Below are the substitution energy and distance to the site's neighbours of 11 aluminium-doped crystals. The calculations used PET-OMat-S as implemented in UPET 0.3.1.

| crystal | crystal structure | defect | substitution energy (eV) | mean distance to neighbours (Å) |
|---|---|---|---|---|
| ZnSnO3 | R32 | Al-doped, cell of 40 atoms | -2.06 | 1.976 |
| Fe2Ni | Immm | Al-doped, cell of 27 atoms | -0.73 | 2.558 |
| Ga5InP6 | P3m1 | Al-doped, cell of 36 atoms | -0.43 | 2.390 |
| Cd4Se3S | P-43m | Al-doped, cell of 32 atoms | -0.36 | 2.420 |
| Si2Ge3Sn | C222 | Al-doped, cell of 24 atoms | -0.05 | 2.490 |
| Y2ZnPt | P4/mmm | Al-doped, cell of 32 atoms | -0.04 | 3.286 |
| Zn2SeS | P6_3mc | Al-doped, cell of 32 atoms | 0.23 | 2.395 |
| Ge | P6_3/mmc | Al-doped, cell of 36 atoms | 0.23 | 2.487 |
| SiGe | P1 | Al-doped, cell of 48 atoms | 0.32 | 2.448 |
| Co3Si | P6_3/mmc | Al-doped, cell of 24 atoms | 0.37 | 2.502 |
| Y3Sc4N7 | R3m | Al-doped, cell of 42 atoms | 2.26 | 2.280 |

Of all entries, Al-doped Y2ZnPt has the largest distance to the site's neighbours (3.286 Å) and Al-doped ZnSnO3 the smallest distance to the site's neighbours (1.976 Å). Knowing the substitution energy of a crystal in this table tells little about its distance to the site's neighbours. The defects carry no charge. Atoms removed or added are exchanged with the pure elements.